For 12 crystals of four elements, the table gives the net spin moments per atom as calculated in FLEUR at the WC level. All structures had been relaxed beforehand with r2SCAN. No calculation is needed for the mean atomic mass, since the formula determines it.

| crystal | structure | mean atomic mass (u) | net moment per atom (μB) |
|---|---|---|---|
| FeSbO2F2 | C2/c | 41 | 0.0 |
| BaSrMn2O6 | P-6m2 | 43 | 0.6 |
| Ba2MnCoO6 | P-3m1 | 48 | 0.2 |
| Ba2CoMoO6 | Fm-3m | 53 | 0.3 |
| CaRu2PbO6 | I-42m | 55 | 0.3 |
| AlGaFe2Co4 | P4/mmm | 56 | 1.2 |
| Hf3Ti3Cr2N8 | Immm | 56 | 0.3 |
| TaV2Co6Ni3 | R-3m | 68 | 0.2 |
| MgMnTeSe | Pmm2 | 71 | 0.0 |
| Ta2VCo6Ni3 | R3m | 79 | 0.1 |
| CrNiPdPt | P2/m | 103 | 0.8 |
| FeNiPdPt | P2/m | 104 | 1.1 |

The 3 crystals that contain iron have a mean net spin moment per atom of 0.8 μB, the others a mean of 0.3 μB. Sorting the rows by net spin moment per atom leaves the mean atomic mass without any recognisable pattern.